### Minimum direct gaps of crystals of four elements

Logged here are 7 crystals of four elements with their minimum direct gaps, computed at the r2SCAN+rVV10 level using VASP 6.6.1. Before these calculations, all structures were relaxed with r2SCAN+D3(BJ). No calculation was needed for the mean atomic mass, which is fixed by the formula.

```
crystal           mean atomic mass (u)  minimum direct gap (eV)
BiSbTe2Se (P2/m)                 133.0                     0.30
BiAsTeSe2 (R3m)                  113.9                     0.66
ZnCdSn2O4 (Imm2)                  59.9                     1.12
CuSbP2Se6 (C2)                    72.1                     1.16
GaB3As2N2 (Imm2)                  35.0                     1.33
TiN2O6F2 (P-3m1)                  19.1                     1.63
LiBiSCl2 (Cmcm)                   63.8                     2.80
```

The largest minimum direct gap in the table belongs to LiBiSCl2 (2.80 eV), and the smallest to BiSbTe2Se (0.30 eV). By and large, the minimum direct gap falls as the mean atomic mass rises. Crystals whose mean atomic mass is higher tend to have a minimum direct gap that is smaller. It does not hold for LiBiSCl2 against GaB3As2N2: mean atomic mass 63.8 u against 35.0 u, but minimum direct gap 2.80 eV against 1.33 eV, so the minimum direct gap of LiBiSCl2 is larger. Taking only the 3 crystals that contain selenium gives a mean minimum direct gap of 0.71 eV. The rest of the table gives 1.72 eV.